**Density of states near the Fermi level, degree of spin polarisation near the Fermi level and net spin moment per atom of selected crystals that contain nickel**

Below, 8 crystals that contain nickel with their density of states near the Fermi level, degree of spin polarisation near the Fermi level and net spin moment per atom, each value calculated at the PBEsol level in FLEUR MaX-R8.1. Caveat: the calculations say nothing about synthesis. Some of these crystals exist only on paper.

```
crystal      structure  DOS within 0.2 eV of the Fermi level (states/eV per atom)  degree of spin polarisation (%)  net moment per atom (μB)
MnFe3NiPd           Pm                                                      1.249                            12.32                       1.5
Ni3PdPt4          P4mm                                                      1.534                            36.35                       0.4
MnFeNi4Pd2      P4/mmm                                                      0.715                            37.82                       1.2
Co4NiRu5        P4/mmm                                                      1.580                            39.55                       0.6
Mn3Ni5           Im-3m                                                      0.902                            40.57                       1.7
CoNi2Sn        Heusler                                                      1.454                            62.13                       0.4
ZnCo2Ni         P4/mmm                                                      1.262                            70.38                       0.9
Fe5Co2Ni2Pd     P4/mmm                                                      1.104                            72.96                       1.9
```

Sorting by density of states near the Fermi level roughly reverses the order by net spin moment per atom, with a higher density of states near the Fermi level usually meaning a smaller net spin moment per atom. Compare Fe5Co2Ni2Pd with MnFeNi4Pd2: density of states near the Fermi level 1.104 states/eV per atom against 0.715 states/eV per atom, so Fe5Co2Ni2Pd has the higher density of states near the Fermi level. Its net spin moment per atom, 1.9 μB, is still larger than the 1.2 μB of MnFeNi4Pd2. Mean density of states near the Fermi level: 0.955 states/eV per atom for the 3 crystals that contain manganese, 1.387 states/eV per atom for the remaining ones. The highest density of states near the Fermi level in the table belongs to Co4NiRu5 (1.580 states/eV per atom), the lowest to MnFeNi4Pd2 (0.715 states/eV per atom).